The values of defect formation energy and outward shift of the neighbours in this table are calculated, not measured. They come from PET-MAD-S 1.6 runs in UPET 0.3.1 for 16 point defects in crystals that contain zirconium.

\begin{tabular}{lrrrr}
\hline
crystal & crystal structure & defect & defect formation energy (eV) & mean outward shift of neighbours (Å) \\
\hline
Zr2HfS6 & – & Zr vacancy, sheet, cell of 26 atoms & 7.94 & -0.276 \\
Zr5Bi3As & P6\_3/mcm & Zr vacancy (8-fold site), cell of 35 atoms & 0.93 & -0.070 \\
ZrRe2 & P6\_3/mmc & Re vacancy (site 2 of 2), cell of 35 atoms & 1.73 & -0.045 \\
ZrTiSi4 & F222 & Si vacancy (next to 9 Si, 2 Ti and 3 Zr), cell of 35 atoms & 1.77 & -0.007 \\
Sc8ZrN6 & R-3 & Zr-on-Sc antisite (3-fold site), cell of 30 atoms & 0.36 & -0.003 \\
ZrTiN2 & P4/mmm & Zr vacancy, cell of 31 atoms & 3.51 & 0.014 \\
ZrAl3 & I4/mmm & Zr-on-Al antisite (site 3 of 3), cell of 32 atoms & 2.50 & 0.035 \\
Zr4CN3 & Pm-3m & N vacancy, cell of 31 atoms & 3.36 & 0.042 \\
Zr6CN5 & P-3m1 & N vacancy (site 2 of 3), cell of 35 atoms & 3.01 & 0.046 \\
Zr2Ti3N5 & R-3m & Zr-on-Ti antisite (site 1 of 2), cell of 40 atoms & 0.21 & 0.061 \\
ZrNbN2 & P-3m1 & Zr vacancy, cell of 31 atoms & 3.54 & 0.068 \\
ZrSnTe & P4/nmm & Sn-on-Zr antisite, cell of 24 atoms & 2.67 & 0.069 \\
ZrHfTiN3 & I4mm & Zr vacancy, cell of 29 atoms & 2.77 & 0.070 \\
ZrHfC2 & P4/mmm & Zr vacancy, cell of 31 atoms & 9.01 & 0.083 \\
ZrHfAl4C5 & R3m & Hf-on-Al antisite (site 2 of 4), cell of 33 atoms & -0.25 & 0.089 \\
LiZr4CuS8 & F-43m & Cu-on-S antisite (next to 1 Li and 3 Zr), cell of 28 atoms & 4.45 & 0.482 \\
\hline
\end{tabular}

The largest outward shift of the neighbours here is 0.482 Å, for the Cu-on-S antisite in LiZr4CuS8. The smallest is −0.276 Å, for the Zr vacancy in Zr2HfS6. In this set, the defect formation energy does not follow the outward shift of the neighbours in any clear way.

The energies given are for neutral defects. Atoms are taken from or returned to the pure elements.